## Record of outward shift of the neighbours and defect formation energy for germanium vacancies

Below: outward shift of the neighbours and defect formation energy for 8 germanium vacancies, as calculated with PET-OMat-S in UPET.

| crystal | crystal structure | defect | mean outward shift of neighbours (Å) | defect formation energy (eV) |
|---|---|---|---|---|
| Ti3Co3SiGe2 | P-6 | Ge vacancy (next to 6 Co and 3 Ti), cell of 26 atoms | −0.22 | 2.456 |
| SiGe4 | C2/m | Ge vacancy (site 2 of 4), cell of 29 atoms | −0.60 | 2.459 |
| SiGe3O8 | P2/m | Ge vacancy (site 1 of 2), cell of 47 atoms | 0.07 | 10.880 |
| HfFeGe | P-62m | Ge vacancy (next to 3 Fe and 6 Hf), cell of 26 atoms | −0.08 | 2.956 |
| SiGe15 | P3m1 | Ge vacancy (site 9 of 15), cell of 47 atoms | −0.33 | 2.354 |
| Si7Ge4Sn | Cm | Ge vacancy (site 1 of 4), cell of 23 atoms | −0.23 | 1.736 |
| GeO2 | P4_2/mnm | Ge vacancy, cell of 47 atoms | 0.08 | 11.230 |
| BaCaGe2O6 | P4/mmm | Ge vacancy, cell of 39 atoms | 0.19 | 7.307 |

The table showed a tendency for the defect formation energy to be higher in crystals whose outward shift of the neighbours was larger. Against this tendency, the defect formation energy of the Ge vacancy in Si7Ge4Sn (1.736 eV) was lower than that of the Ge vacancy in SiGe4 (2.459 eV), even though the Ge vacancy in Si7Ge4Sn had the larger outward shift of the neighbours (−0.23 Å against −0.60 Å).

The defect energies were calculated for neutral defects, with atoms exchanged with the pure elements.